### Calculated mean nearest-neighbour distance, maximum zone-centre phonon frequency without LO shift and longitudinal speed of sound for crystals of space group Cm that contain tin

The table lists the mean nearest-neighbour distance, maximum zone-centre phonon frequency without LO shift and longitudinal speed of sound of 20 crystals of space group Cm that contain tin, calculated with PET-MAD-S 1.6 in UPET 0.3.1.

| crystal | mean nearest-neighbour distance (Å) | max. phonon at Γ, no LO shift (cm⁻¹) | longitudinal speed of sound (km/s) |
|---|---|---|---|
| SnPb5Se3S3 | 2.983 | 209.55 | 3.3 |
| Ge4Sn3Te6Se | 2.856 | 179.24 | 3.0 |
| GeSnTeS | 2.603 | 225.90 | 2.9 |
| Si12Ge3Sn | 2.376 | 494.38 | 6.7 |
| Si4Ge4SnC | 2.235 | 702.66 | 6.0 |
| Si3Ge3Sn2 | 2.454 | 453.99 | 5.0 |
| Sn2Bi2Te5 | 3.021 | 125.17 | 2.6 |
| Si4SnC5 | 1.907 | 857.38 | 9.7 |
| Ge4Sn4Te7Se | 2.840 | 174.48 | 2.8 |
| Si5Ge4SnC2 | 2.128 | 709.33 | 6.4 |
| GeSn2Sb | 2.811 | 152.06 | 3.4 |
| GaGeSn2 | 2.724 | 165.90 | 3.5 |
| MgCdSn3Se5 | 2.808 | 210.03 | 3.1 |
| Si7Sn5 | 2.473 | 464.90 | 5.1 |
| Sn4Se3S5 | 2.616 | 312.95 | 4.0 |
| Ge3Sn5Pb2 | 2.671 | 238.21 | 3.4 |
| Ge3Sn2 | 2.543 | 262.86 | 4.0 |
| Ge3Sn5C2 | 2.316 | 566.94 | 4.1 |
| Si3Ge4Sn3 | 2.500 | 376.33 | 4.7 |
| Sn4TeSe2S5 | 2.638 | 307.99 | 3.9 |

Among the entries, the highest longitudinal speed of sound belongs to Si4SnC5, at 9.7 km/s, and the lowest to Sn2Bi2Te5, at 2.6 km/s. Crystals with a higher longitudinal speed of sound tend to have a smaller mean nearest-neighbour distance. The tendency does not hold for GeSn2Sb relative to GeSnTeS: with 3.4 km/s against 2.9 km/s, GeSn2Sb has the higher longitudinal speed of sound, but its mean nearest-neighbour distance of 2.811 Å is larger than that of GeSnTeS, 2.603 Å.